For 7 crystals of space group P6_3mc, the band gaps were calculated with r2SCAN using GPAW, and the results are collected below. Before these calculations, all structures had been relaxed with r2SCAN+D3(BJ). The column for the mean atomic mass is taken from the formula rather than from the calculations.

| crystal | mean atomic mass (u) | band gap (eV) |
|---|---|---|
| WTeSe | 130.1 | 0.9 |
| WTeS | 114.5 | 0.7 |
| WSeS | 98.3 | 1.0 |
| SnTeS | 92.8 | 0.0 |
| MoTeS | 85.2 | 0.6 |
| ZnIn2S4 | 60.5 | 0.5 |
| AlSe | 53.0 | 1.5 |

In this table, the band gap and the mean atomic mass show no clear relation. The 3 crystals that contain selenium have a mean band gap of 1.1 eV, the others one of 0.4 eV.